# Crystals that contain arsenic: minimum direct gaps

The table covers 12 crystals that contain arsenic. Their minimum direct gaps were obtained from calculations with HSE06 in VASP 6.6.1. The crystal structures had been relaxed beforehand with PBE+D3(BJ). The mean atomic mass is not a result of the calculations. It follows from the formula.

```
crystal,structure,minimum direct gap (eV),mean atomic mass (u)
As2Se3,R-3m,0.511,77.35
SbAsTeSe2,R3m,0.549,96.44
Cd2AsI,R3m,0.549,106.66
As2Te2Se,R3m,0.379,96.80
Cd2AsI,P3m1,0.533,106.66
As2S3,C2/m,1.578,49.20
Be2AsI,P3m1,2.871,54.96
MoGeAs2F4,Amm2,1.580,49.30
As2Se3,Pnma,1.200,77.35
As2Se3,P2_1/c,1.788,77.35
Zn2AsI,R3m,1.184,83.15
Mg2AsI,R3m,1.520,62.61
```

Be2AsI marks the upper end of the minimum direct gap range with 2.871 eV, and As2Te2Se the lower end with 0.379 eV. Crystals with a larger minimum direct gap tend to have a lower mean atomic mass. SbAsTeSe2 and As2Se3 (R-3m) do not follow this: SbAsTeSe2 has the larger minimum direct gap (0.549 eV against 0.511 eV), but its mean atomic mass is higher (96.44 u against 77.35 u).